# Summary: product of resistivity and mean free path, Drude plasma energy and density of states near the Fermi level of elemental crystals

I calculated the product of resistivity and mean free path, Drude plasma energy and density of states near the Fermi level of 12 elemental crystals with PBEsol, using Elk, and the values are collected below. All structures come from an earlier relaxation with PBE.

\begin{tabular}{lrrrr}
\hline
crystal & structure & resistivity × mean free path (×10⁻¹⁶ Ω m²) & Drude plasma energy (eV) & DOS within 0.2 eV of the Fermi level (states/eV per atom) \\
\hline
V & bcc & 3.5 & 8.1 & 1.78 \\
Pt & fcc & 3.5 & 8.5 & 1.89 \\
Ta & bcc & 4.3 & 8.8 & 1.36 \\
Pd & fcc & 4.3 & 7.1 & 2.24 \\
Re & fcc & 4.6 & 9.4 & 0.86 \\
Al & fcc & 5.0 & 12.5 & 0.39 \\
Cu & fcc & 6.8 & 8.8 & 0.31 \\
In & I4/mmm & 7.6 & 10.0 & 0.46 \\
Pb & fcc & 8.5 & 8.9 & 0.52 \\
Au & fcc & 8.7 & 8.7 & 0.30 \\
Mg & hcp & 9.4 & 7.8 & 0.43 \\
K & bcc & 22.2 & 4.2 & 0.75 \\
\hline
\end{tabular}

Most crystals with a higher density of states near the Fermi level have a smaller product of resistivity and mean free path. One exception is K: its density of states near the Fermi level is higher than that of Cu (0.75 states/eV per atom against 0.31 states/eV per atom), yet its product of resistivity and mean free path is larger (22.2 ×10⁻¹⁶ Ω m² against 6.8 ×10⁻¹⁶ Ω m²).